The density and mean nearest-neighbour distance shown here for 8 crystals of space group I-42d were not measured but calculated, with GAM as implemented in VASP. The mean atomic mass given in the table was not a result of the calculations but followed directly from the chemical formula.

```
crystal  density (g/cm³)  mean nearest-neighbour distance (Å)  mean atomic mass (u)
BeSiN2              3.16                               1.7566                 16.28
NaPN2               3.10                               1.8383                 20.49
AgPN2               6.03                               1.8558                 41.71
SnO2                3.57                               1.9644                 50.24
MgSiP2              2.30                               2.3162                 28.58
ZnGeP2              4.05                               2.3563                 49.99
SiPbP2              5.21                               2.4329                 74.31
SiSn3               6.25                               2.8118                 96.05
```

On the whole, the mean atomic mass increased with the mean nearest-neighbour distance, so that crystals with a larger mean nearest-neighbour distance mostly had a higher mean atomic mass. This did not hold for MgSiP2 and AgPN2. The mean nearest-neighbour distance of MgSiP2, 2.3162 Å, exceeded that of AgPN2, 1.8558 Å, but the mean atomic mass of MgSiP2 was lower, at 28.58 u against 41.71 u.